Results for crystals that contain oxygen: Young's modulus, elastic constant C12 and mean nearest-neighbour distance

We calculated the Young's modulus, elastic constant C12 and mean nearest-neighbour distance of 13 crystals that contain oxygen with AM05, using SIESTA. The values are collected below.

\begin{tabular}{lrrrr}
\hline
crystal & structure & Young's modulus (GPa) & C12 (GPa) & mean nearest-neighbour distance (Å) \\
\hline
TiO & Pm-3m & 160.58 & 175.34 & 2.0206 \\
Sc2GaInO6 & R-3 & 169.47 & 124.32 & 2.0463 \\
SiGeO4 & F-43m & 100.59 & 109.83 & 1.6405 \\
SrTiO3 & cubic perovskite & 297.63 & 102.62 & 2.1140 \\
NbO & Pm-3m & 399.99 & 101.80 & 2.0966 \\
GaCuO2 & R-3m & 159.68 & 79.23 & 1.8870 \\
Bi2SeO2 & I4/mmm & 93.23 & 73.75 & 2.5332 \\
Sc2SeO2 & I4/mmm & 90.22 & 59.10 & 2.2736 \\
PbO & rock salt & 106.02 & 54.66 & 2.6114 \\
LiNbO3 & R3c & 157.39 & 49.09 & 1.9268 \\
Ba3GeO & Pm-3m & 66.05 & 20.66 & 2.8974 \\
Rb3K3Ag2O2 & P-4m2 & 27.55 & 7.87 & 2.9303 \\
BAsO4 & I-4 & 96.70 & -7.45 & 1.5210 \\
\hline
\end{tabular}

The elastic constant C12 mostly follows the Young's modulus. A crystal whose Young's modulus is higher usually also has a higher elastic constant C12. NbO goes against this tendency. Its Young's modulus is higher than that of TiO (399.99 GPa against 160.58 GPa), yet its elastic constant C12 is lower (101.80 GPa against 175.34 GPa). Likewise, GaCuO2 has a higher Young's modulus than SiGeO4 (159.68 GPa against 100.59 GPa) but an elastic constant C12 that is lower (79.23 GPa against 109.83 GPa). Of all entries, NbO reaches the highest Young's modulus with 399.99 GPa, while Rb3K3Ag2O2 stays at 27.55 GPa, the lowest value listed. Close in Young's modulus (160.58 GPa against 159.68 GPa), TiO and GaCuO2 still differ clearly in elastic constant C12 (175.34 GPa against 79.23 GPa).